# Computed volume per atom, Young's modulus and maximum zone-centre phonon frequency without LO shift of crystals of space group P6_3/mmc that contain boron

The table lists the volume per atom, Young's modulus and maximum zone-centre phonon frequency without LO shift of 9 crystals of space group P6_3/mmc that contain boron, calculated with PBEsol in the unnamed plane-wave code.

| crystal | volume per atom (Å³) | Young's modulus (GPa) | max. phonon at Γ, no LO shift (cm⁻¹) |
|---|---|---|---|
| Pb3BPO3 | 17.797 | 63 | 1185.4 |
| Ba3BPO3 | 21.629 | 75 | 1189.9 |
| Ca3BPO3 | 16.088 | 114 | 1294.2 |
| Zr2RuB | 15.957 | 125 | 517.5 |
| Ti2InB | 15.799 | 178 | 603.6 |
| Ti2AlB | 14.720 | 186 | 615.8 |
| OsB2 | 8.945 | 494 | 719.8 |
| MoB2 | 9.009 | 560 | 924.9 |
| TaB2 | 9.631 | 574 | 894.7 |

As a rule, the Young's modulus falls as the volume per atom rises, although individual crystals deviate. The tendency does not hold for TaB2 and OsB2. Although TaB2 has a larger volume per atom (9.631 Å³ against 8.945 Å³), its Young's modulus is higher (574 GPa against 494 GPa). Splitting the table, the 3 crystals that contain oxygen give a mean Young's modulus of 84 GPa and the others a mean of 353 GPa. At 574 GPa, the Young's modulus of TaB2 is the highest in the set. The Young's modulus of Pb3BPO3, 63 GPa, is the lowest.